**Mean nearest-neighbour distance and elastic constant C11 calculated for crystals that contain oxygen**

The values in the table were obtained from PET-OMat-S calculations in UPET 0.3.1 and cover the mean nearest-neighbour distance and elastic constant C11 of 16 crystals that contain oxygen.

| crystal | structure | mean nearest-neighbour distance (Å) | C11 (GPa) |
|---|---|---|---|
| CrP2O6 | P-31m | 1.77 | 409.6 |
| ZnSiO3 | R-3 | 1.83 | 399.7 |
| NbAlPb2O6 | P4/mmm | 2.11 | 305.0 |
| La3MnAl2O9 | P4/mmm | 2.07 | 303.6 |
| Ca4Mn2Ga2O11 | P4/mmm | 2.04 | 293.9 |
| YO | rock salt | 2.41 | 285.4 |
| Li2TaSbO6 | R-3 | 1.98 | 258.5 |
| Mg4CdSnO6 | P-3m1 | 2.20 | 224.6 |
| Ti2CdSiO6 | P-3m1 | 1.97 | 198.6 |
| LiCoSeO | R3m | 2.13 | 179.9 |
| PbO | rock salt | 2.63 | 155.7 |
| VPbO4 | I4_1/amd | 1.86 | 138.2 |
| FeO | rock salt | 2.20 | 121.1 |
| Ba2MgHgO4 | P4/mmm | 2.20 | 105.1 |
| Cu2O | Pn-3m | 1.85 | 100.0 |
| SiO2 | P3_221 | 1.63 | 90.4 |

The values did not reveal any clear link between the mean nearest-neighbour distance and the elastic constant C11. The highest elastic constant C11 in the table was found for CrP2O6 (409.6 GPa), the lowest elastic constant C11 for SiO2 (90.4 GPa). Although their mean nearest-neighbour distance was almost equal, at 1.83 Å for ZnSiO3 and 1.85 Å for Cu2O, the elastic constant C11 differed clearly, with 399.7 GPa for ZnSiO3 and 100.0 GPa for Cu2O.